# Calculated linear thermal expansion coefficient at 300 K, Poisson's ratio and bulk modulus of crystals of space group Pm-3m that contain silicon

This table gives the linear thermal expansion coefficient at 300 K, Poisson's ratio and bulk modulus of 10 crystals of space group Pm-3m that contain silicon, as obtained from PET-OMAD-S calculations carried out in UPET.

| crystal | linear thermal expansion at 300 K (×10⁻⁶/K) | Poisson's ratio | bulk modulus (GPa) |
|---|---|---|---|
| Mg8Si3Ge | 14.1 | 0.191 | 51.41 |
| Mg8SiGe3 | 17.9 | 0.202 | 49.93 |
| Mg8Si3Sn | 15.8 | 0.214 | 50.24 |
| Mg8SiSn3 | 15.6 | 0.234 | 40.77 |
| Co3NiSi8 | 8.1 | 0.305 | 182.98 |
| CoNi3Si8 | 9.9 | 0.313 | 164.19 |
| Ni3IrSi8 | 9.8 | 0.342 | 161.19 |
| NiIr3Si8 | 7.9 | 0.384 | 175.32 |
| Ni3PtSi8 | 10.2 | 0.388 | 150.13 |
| NiPt3Si8 | 10.2 | 0.420 | 151.35 |

- Of all entries, Co3NiSi8 shows the highest bulk modulus, at 182.98 GPa, while Mg8SiSn3 shows the lowest bulk modulus, at 40.77 GPa.
- In most cases, a higher bulk modulus goes together with a smaller linear thermal expansion coefficient at 300 K.
- Mg8SiGe3 is an exception to this trend: its bulk modulus is higher than that of Mg8SiSn3 (49.93 GPa against 40.77 GPa), yet its linear thermal expansion coefficient at 300 K is larger (17.9 ×10⁻⁶/K against 15.6 ×10⁻⁶/K).
- Averaged over the 6 crystals that contain nickel, the bulk modulus is 164.19 GPa. For the others, the mean is 48.09 GPa.